Here we compare 11 crystals that contain phosphorus. For each, the table gives the longitudinal speed of sound, bulk modulus, estimated Vickers hardness and transverse speed of sound. These were calculated with PET-OMAD-S, using UPET 0.3.1.

```
crystal            longitudinal speed of sound (km/s)  bulk modulus (GPa)  estimated Vickers hardness (GPa)  transverse speed of sound (km/s)
Al3GaSb3P (Pm)                                  4.690                  56                              4.32                             2.584
In2AsP (Pmn2_1)                                 4.274                  59                              4.09                             2.283
In2AsP (I-42d)                                  4.328                  59                              4.32                             2.345
InP (P4_2/mnm)                                  4.404                  60                              3.17                             2.156
GaIn2AsP2 (Cc)                                  4.643                  65                              4.78                             2.526
AlGa3In2P6 (Cm)                                 5.478                  73                              5.71                             3.026
Al2AsP (Pmn2_1)                                 6.435                  75                              5.86                             3.557
Al5As2P3 (I-4m2)                                6.658                  77                              6.02                             3.688
In2BAsP2 (Imm2)                                 5.152                  78                              6.32                             2.884
AlIn6BP6N2 (Imm2)                               5.312                  85                              5.89                             2.837
Al4AsPN2 (P-42m)                                7.848                 116                              9.89                             4.459
```

Of all crystals in the table, Al4AsPN2 has the highest estimated Vickers hardness, at 9.89 GPa. The lowest estimated Vickers hardness belongs to InP, at 3.17 GPa. Crystals with a higher estimated Vickers hardness mostly have a higher bulk modulus as well. This is a tendency, not a strict rule. Al3GaSb3P and InP do not fit the tendency. Al3GaSb3P has a higher estimated Vickers hardness (4.32 GPa, against 3.17 GPa for InP). Its bulk modulus is lower all the same (56 GPa, against 60 GPa). Split the table into two groups. The 6 crystals that contain aluminium average 6.28 GPa in estimated Vickers hardness. The rest average 4.54 GPa.

A caution applies here. The calculations say nothing about whether each crystal can be made. Some are known only on paper.